Calculations with r2SCAN in the unnamed code gave the formation energy, density of states near the Fermi level and maximum zone-centre phonon frequency without LO shift of 7 crystals of four elements shown in the table.

```
crystal            formation energy (eV/atom)  DOS within 0.2 eV of the Fermi level (states/eV per atom)  max. phonon at Γ, no LO shift (cm⁻¹)
Zr2HfNbN4 (I-4m2)                     −1.7208                                                      0.384                                523.62
InCuAuSn (P3m1)                       −0.1366                                                      0.314                                201.65
NbW2CN2 (P-6m2)                       −0.6562                                                      0.285                                694.97
Ga3InBSb5 (R3m)                        0.0075                                                      0.047                                528.87
Zr4Al2CN (P-3m1)                      −0.9924                                                      0.381                                570.99
Ti2NbC2N (I4mm)                       −1.2295                                                      0.341                                655.91
MnAlNiRh (Pmmm)                       −0.6616                                                      0.324                                350.34
```

Density of states near the Fermi level and formation energy tend to move in opposite directions across the table. InCuAuSn departs from the tendency relative to NbW2CN2: density of states near the Fermi level 0.314 states/eV per atom against 0.285 states/eV per atom, formation energy −0.1366 eV/atom against −0.6562 eV/atom. Its formation energy is thus higher although its density of states near the Fermi level is higher. Zr2HfNbN4 and Zr4Al2CN have nearly the same density of states near the Fermi level (0.384 states/eV per atom and 0.381 states/eV per atom) but clearly different formation energy (−1.7208 eV/atom and −0.9924 eV/atom).